## Data on band gap, electron affinity and surface energy for films that contain magnesium

Listed below are 10 films that contain magnesium with their band gap, electron affinity and surface energy, all calculated with PBEsol in the unnamed plane-wave code.

```
crystal            crystal structure    film  band gap (eV)  electron affinity (eV)  surface energy (J/m²)
MgZn2Cd3O6(10-10)               P31m  10.1 Å            0.9                     5.0                    0.7
MgTe(10-10)                NiAs type  18.1 Å            1.2                     4.5                    0.5
Mg2Zn3CdO6(10-10)               P31m  14.9 Å            1.4                     4.3                    1.2
MgGeN2(100)                   Pna2_1   5.5 Å            1.5                     3.4                    1.6
Mg3Zn2CdO6(10-10)               P31m  10.0 Å            1.8                     4.2                    1.2
MgHgS2(010)                       Cm   6.2 Å            1.9                     4.1                    0.5
MgZn2Te3(100)                   Imm2  10.9 Å            1.9                     3.4                    0.3
MgZnSe2(11-20)                   R3m   6.1 Å            2.3                     3.6                    0.5
MgO(11-20)                  P6_3/mmc  10.5 Å            3.1                     2.2                    1.2
Mg2BrCl3(11-20)                P-6m2   4.3 Å            3.7                     3.4                    0.1
```

At 3.7 eV, the band gap of Mg2BrCl3(11-20) is the largest listed. MgZn2Cd3O6(10-10) sits at the other end with 0.9 eV. Electron affinity and band gap tend to move in opposite directions here: where the electron affinity is larger, the band gap is usually smaller.

Consider MgHgS2(010) and MgGeN2(100). Although the electron affinity of MgHgS2(010) is larger (4.1 eV against 3.4 eV), its band gap is larger: 1.9 eV against 1.5 eV. Crystals that contain cadmium, 3 in all, reach a mean band gap of 1.4 eV. The remaining ones come to 2.2 eV.